Crystals that contain aluminium with their calculated density, formation energy and volume per atom

The density, formation energy and volume per atom of 7 crystals that contain aluminium are collected here. Each value is the result of a calculation with SG4 in VASP 6.6.1.

| crystal | structure | density (g/cm³) | formation energy (eV/atom) | volume per atom (Å³) |
|---|---|---|---|---|
| Al6PtRu5 | C2/m | 9.0 | -0.7363 | 13.3 |
| Al2AsN | Cm | 3.9 | -0.6892 | 15.3 |
| AlCuSeS | I2_12_12_1 | 4.3 | -0.6482 | 19.5 |
| AlAgSeS | I2_12_12_1 | 4.6 | -0.5990 | 22.2 |
| AlAuSeS | I2_12_12_1 | 6.4 | -0.4472 | 21.8 |
| Al4GaSb2As3 | I-4m2 | 4.3 | -0.2074 | 25.0 |
| Al2SbAs | R3m | 4.0 | -0.1568 | 25.8 |

Among these crystals, Al2SbAs has the highest formation energy (-0.1568 eV/atom) and Al6PtRu5 the lowest formation energy (-0.7363 eV/atom). Where the volume per atom is larger, the formation energy is mostly higher too. Not every crystal fits. AlAgSeS has the larger volume per atom (22.2 Å³, against 21.8 Å³ for AlAuSeS) but the lower formation energy (-0.5990 eV/atom, against -0.4472 eV/atom).